## Crystals of space group P4/nmm and their calculated mean nearest-neighbour distance, maximum zone-centre phonon frequency without LO shift and minimum optical phonon frequency

For 10 crystals of space group P4/nmm, the mean nearest-neighbour distance, maximum zone-centre phonon frequency without LO shift and minimum optical phonon frequency listed in the table are results of calculations carried out with UPET at the PET-OMat-S level.

| crystal | mean nearest-neighbour distance (Å) | max. phonon at Γ, no LO shift (cm⁻¹) | min. optical phonon at Γ (cm⁻¹) |
|---|---|---|---|
| NaAuSe | 2.915 | 158.15 | -77.70 |
| NaZnSb | 2.945 | 171.12 | 28.21 |
| CrBrCl | 2.792 | 194.25 | -156.90 |
| TiBrCl | 2.799 | 221.48 | 34.16 |
| NiMo | 2.560 | 225.70 | 37.49 |
| MnInGe | 2.626 | 227.74 | 72.14 |
| Na2NdBiSb | 3.031 | 287.15 | -32.47 |
| TiCu | 2.597 | 310.13 | 173.31 |
| NbPO5 | 1.611 | 1129.20 | -27.63 |
| ScAuC2 | 1.830 | 1457.59 | -223.41 |

The mean nearest-neighbour distance spans the range from 1.611 Å for NbPO5 to 3.031 Å for Na2NdBiSb. Taken together, the entries show the mean nearest-neighbour distance falling as the maximum zone-centre phonon frequency without LO shift grows in most cases, so that a higher maximum zone-centre phonon frequency without LO shift mostly goes with a smaller mean nearest-neighbour distance. A counterexample is provided by Na2NdBiSb, whose maximum zone-centre phonon frequency without LO shift is higher than that of CrBrCl (287.15 cm⁻¹ against 194.25 cm⁻¹) while its mean nearest-neighbour distance is larger (3.031 Å against 2.792 Å).

It is worth keeping in mind when reading the phonon table that a negative frequency represents an imaginary one, and that such a mode means the structure cannot be stable in this arrangement.